Calculated substitution energy and change in volume per atom of point defects in crystals that contain sulfur

For 15 point defects in crystals that contain sulfur, the substitution energy and change in volume per atom were calculated with SevenNet-0 in SevenNet 0.13.0 and are given in the table.

| crystal | crystal structure | defect | substitution energy (eV) | change in volume (%) |
|---|---|---|---|---|
| Be3CdSeS3 | P3m1 | Sb-doped, cell of 32 atoms | 2.26 | 1.452 |
| ZnS | R3m | Si-doped, cell of 30 atoms | 1.99 | 0.272 |
| PbS | rock salt | W-doped, cell of 32 atoms | 1.87 | −1.577 |
| Zr2Sn2Se3S5 | Cm | P-doped, cell of 24 atoms | 1.39 | 0.142 |
| BaAg2SnS4 | I222 | Sb-doped, cell of 32 atoms | 0.84 | 0.327 |
| ZrP2S6 | P4_2/m | Sn-doped, cell of 36 atoms | 0.74 | 7.670 |
| FeCu2SnS4 | Fmm2 | Bi-doped, cell of 32 atoms | 0.59 | 0.971 |
| In2CuS4 | spinel | Mn-doped, cell of 28 atoms | −0.22 | −2.849 |
| PtS | P4_2/mmc | P-doped, −0.75% biaxial strain in the (001) plane, cell of 32 atoms | −0.23 | 0.160 |
| SrS2 | I4/mcm | Br-doped, cell of 24 atoms | −0.24 | 1.524 |
| Zn3CdSeS3 | P3m1 | Al-doped, +3% biaxial strain in the (0001) plane, cell of 32 atoms | −0.56 | 0.149 |
| MgZn2CdS4 | R3m | Al-doped, cell of 32 atoms | −0.71 | −0.077 |
| InAgS2 | I-42d | Zn-doped, cell of 32 atoms | −0.94 | −0.662 |
| CuS | P4_2/mmc | Li-doped, cell of 32 atoms | −1.32 | 1.040 |
| Zn2Cd3HgS6 | Cm | Mg-doped, cell of 36 atoms | −1.56 | −0.715 |

Among these crystals, the change in volume per atom is largest for Sn-doped ZrP2S6 (7.670 %) and smallest for Mn-doped In2CuS4 (−2.849 %). The change in volume per atom and the substitution energy appear unrelated across these crystals.